**Computed minimum direct gap, mean nearest-neighbour distance and ionisation energy across single layers**

Collected here are the minimum direct gap, mean nearest-neighbour distance and ionisation energy of 8 single layers, as obtained from r2SCAN+D3(BJ)-ATM calculations in the unnamed code.

```
crystal,minimum direct gap (eV),mean nearest-neighbour distance (Å),ionisation energy (eV)
BN,5.376,1.443,6.037
GeSbTe3,1.414,2.653,5.068
WMoSe4,1.592,2.526,5.435
Y2Te2Se,1.981,2.975,6.165
Sn2O3,2.442,2.071,5.622
NbBr2O,1.347,2.223,5.960
NaNbCl6,2.619,2.412,8.001
LuYCl6,5.635,2.596,8.689
```

In most cases, a crystal with a larger minimum direct gap also has a higher ionisation energy. Compared with NbBr2O, WMoSe4 has the larger minimum direct gap (1.592 eV against 1.347 eV). Even so, its ionisation energy is lower: 5.435 eV against 5.960 eV. With 8.689 eV, LuYCl6 shows the highest ionisation energy of the set, whereas GeSbTe3, at 5.068 eV, shows the lowest ionisation energy.